For 12 crystals of four elements, the minimum direct gaps were computed with HSE06. The program used was VASP. The table summarises the results. The crystal structures used here had previously been relaxed with PBE. Only the mean atomic mass is not a calculated quantity here, as it follows from the formula.

<table>
<tr><th>crystal</th><th>structure</th><th>minimum direct gap (eV)</th><th>mean atomic mass (u)</th></tr>
<tr><td>GaIn3Sb3P</td><td>Pmm2</td><td>0.157</td><td>101</td></tr>
<tr><td>GaIn3SbAs3</td><td>R3m</td><td>0.178</td><td>95</td></tr>
<tr><td>CdHg3Se2S2</td><td>P3m1</td><td>0.237</td><td>117</td></tr>
<tr><td>Al2Ga2SbAs3</td><td>R3m</td><td>0.423</td><td>67</td></tr>
<tr><td>Ba6TeCN2</td><td>P-6m2</td><td>0.485</td><td>99</td></tr>
<tr><td>VAlAg4O6</td><td>F222</td><td>1.153</td><td>50</td></tr>
<tr><td>Cd3HgSeS3</td><td>P3m1</td><td>1.266</td><td>89</td></tr>
<tr><td>SrZrAg2Se4</td><td>Cmm2</td><td>1.949</td><td>89</td></tr>
<tr><td>BeCdSeS</td><td>P3m1</td><td>1.958</td><td>58</td></tr>
<tr><td>Pb2ClOF</td><td>Cmme</td><td>3.716</td><td>97</td></tr>
<tr><td>ScAl2GaN4</td><td>Pm</td><td>4.507</td><td>28</td></tr>
<tr><td>Zr2SiGeO8</td><td>I-4</td><td>5.930</td><td>34</td></tr>
</table>

There is a general tendency for the mean atomic mass to be lower where the minimum direct gap is larger. Not every crystal fits this picture. For Pb2ClOF the minimum direct gap is 3.716 eV, which is larger than the 0.423 eV of Al2Ga2SbAs3, but for Al2Ga2SbAs3 the mean atomic mass is 67 u, and that of Pb2ClOF, 97 u, is higher. The 3 crystals that contain oxygen have a mean minimum direct gap of 3.600 eV, while the others have a mean of 1.240 eV. Of the crystals in the table, Zr2SiGeO8 has the largest minimum direct gap, 5.930 eV, and GaIn3Sb3P has the smallest, 0.157 eV.